**Calculated electron affinity, ionisation energy and band gap of sheets that contain oxygen**

Below are 6 sheets that contain oxygen with their electron affinity, ionisation energy and band gap, as calculated in GPAW 26.7.0 with PBE0@PBE. Before these calculations, all structures were relaxed with PBE.

```
crystal   electron affinity (eV)  ionisation energy (eV)  band gap (eV)
MgPbO2                     1.622                     5.6          4.011
PbO                        1.538                     5.8          4.234
MgSnO2                     2.329                     6.0          3.705
ZnO                        2.969                     6.2          3.186
Bi4Se3O3                   4.631                     6.5          1.863
WO2                        4.335                     7.1          2.762
```

The band gap ranges from 1.863 eV for Bi4Se3O3 up to 4.234 eV for PbO. Ranking the crystals by band gap gives exactly the ranking by electron affinity in reverse, with no crystal out of place.